Crystals that contain indium: effective hole mass, effective electron mass and band gap

Below are 13 crystals that contain indium with their effective hole mass, effective electron mass and band gap. The values come from WC calculations in GPAW. All structures were first relaxed using PBEsol. The mean atomic mass is not a calculated result. It follows from the formula.

| crystal | hole mass (mₑ) | electron mass (mₑ) | mean atomic mass (u) | band gap (eV) |
|---|---|---|---|---|
| ScGaIn2O6 (R3) | 1.99 | 0.279 | 44 | 2.4 |
| AlGaInP3 (P3m1) | 0.25 | 0.116 | 51 | 1.1 |
| LiIn2AgS4 (I-4) | 0.46 | 0.182 | 59 | 1.2 |
| AlGaInAs3 (Imm2) | 0.08 | 0.035 | 73 | 0.4 |
| Al3InO6 (R3) | 2.06 | 0.360 | 29 | 3.6 |
| Al2GaIn2P5 (Cm) | 0.25 | 0.332 | 51 | 1.4 |
| Sc2GaIn3N6 (Cm) | 0.44 | 0.177 | 49 | 1.1 |
| LiIn2AgSe4 (I-4) | 0.29 | 0.106 | 83 | 0.8 |
| AlGaIn2O6 (R3) | 1.96 | 0.225 | 42 | 2.1 |
| Al2InSb2As (Cm) | 0.12 | 0.059 | 81 | 0.5 |
| Al2InAsP2 (P3m1) | 0.22 | 0.338 | 51 | 0.7 |
| ScAlGaIn3N6 (Cm) | 0.39 | 0.158 | 48 | 0.9 |
| LiIn3P2Te2 (P-4m2) | 0.24 | 0.090 | 84 | 0.7 |

Al3InO6 has the largest band gap in the table (3.6 eV) and AlGaInAs3 the smallest (0.4 eV). There is a general tendency for the band gap to increase with the effective hole mass.

Compare Sc2GaIn3N6 with Al2GaIn2P5: the effective hole mass is 0.44 mₑ and 0.25 mₑ respectively, so Sc2GaIn3N6 has the larger effective hole mass, yet its band gap is smaller (1.1 eV against 1.4 eV). For the 3 crystals that contain oxygen, the mean band gap is 2.7 eV. The remaining crystals give 0.9 eV. As is usual for WC, the band gaps here are likely to be smaller than measured ones.